Using LDA in CP2K, change in volume per atom and distance to the site's neighbours were calculated for 6 point defects in crystals that contain arsenic, and the table gives the results.

<table>
<tr><th>crystal</th><th>crystal structure</th><th>defect</th><th>change in volume (%)</th><th>mean distance to neighbours (Å)</th></tr>
<tr><td>InAs</td><td>zinc blende</td><td>3.7% B</td><td>-2.289</td><td>2.174</td></tr>
<tr><td>Al6As5P</td><td>Pm</td><td>Mg-doped, cell of 24 atoms</td><td>1.469</td><td>2.522</td></tr>
<tr><td>GaInAs2</td><td>P-4m2</td><td>25% Sn</td><td>1.667</td><td>2.635</td></tr>
<tr><td>GaAl3As4</td><td>C2/m</td><td>6.25% Se, −1.2% biaxial strain in the (11-20) plane</td><td>0.148</td><td>2.701</td></tr>
<tr><td>As</td><td>R-3m</td><td>12.5% Pb, +2.4% biaxial strain in the (0001) plane</td><td>6.453</td><td>2.737</td></tr>
<tr><td>In5As4P</td><td>I-4</td><td>25% Te</td><td>7.981</td><td>2.886</td></tr>
</table>

The change in volume per atom and the distance to the site's neighbours tend to rise together: a crystal whose change in volume per atom is larger usually has a larger distance to the site's neighbours. Compare Mg-doped Al6As5P with GaAl3As4 with 6.25% Se: Mg-doped Al6As5P has the larger change in volume per atom, 1.469 % against 0.148 %, and still its distance to the site's neighbours (2.522 Å) is smaller than that of GaAl3As4 with 6.25% Se (2.701 Å). At the top of the range, In5As4P with 25% Te reaches a distance to the site's neighbours of 2.886 Å. At the bottom stands InAs with 3.7% B with 2.174 Å.